Using PBE as implemented in VASP 6.6.1, we computed the volumes per atom of 17 crystals that contain silver. The table below summarizes these values. The column for mean atomic mass is derived from each formula and does not depend on the calculations.

| crystal | volume per atom (Å³) | mean atomic mass (u) |
|---|---|---|
| ZrAg4Se3 (P4/mmm) | 20.9 | 95 |
| Nb2BeCuAg12 (P1) | 17.2 | 97 |
| RbAg4 (Pm-3m) | 41.2 | 103 |
| Ta3Ag (Cu3Au type) | 18.0 | 163 |
| Ag2I3 (Pm-3m) | 37.2 | 119 |
| Na4AgS3 (R-3m) | 21.2 | 37 |
| Ag3WS4 (Pm-3m) | 17.7 | 79 |
| AgPb2 (I4/mmm) | 26.9 | 174 |
| AgI2 (P4/mmm) | 34.6 | 121 |
| CuAg4Au7 (P-1) | 17.5 | 156 |
| TaAg3 (Cu3Au type) | 18.1 | 126 |
| Ag3Cl (Cu3Au type) | 19.2 | 90 |
| TaTl3Ag3 (R-3m) | 23.0 | 160 |
| ZnInCdAgSe4 (P1) | 27.8 | 90 |
| LiAgN (P4/nmm) | 11.9 | 43 |
| Al3Ag5 (P6/mmm) | 22.5 | 78 |
| Ag2Ru (antifluorite) | 19.9 | 106 |

The data give no clear sign that the volume per atom depends on the mean atomic mass in this set. Among these crystals, RbAg4 has the largest volume per atom at 41.2 Å³, while LiAgN has the smallest at 11.9 Å³.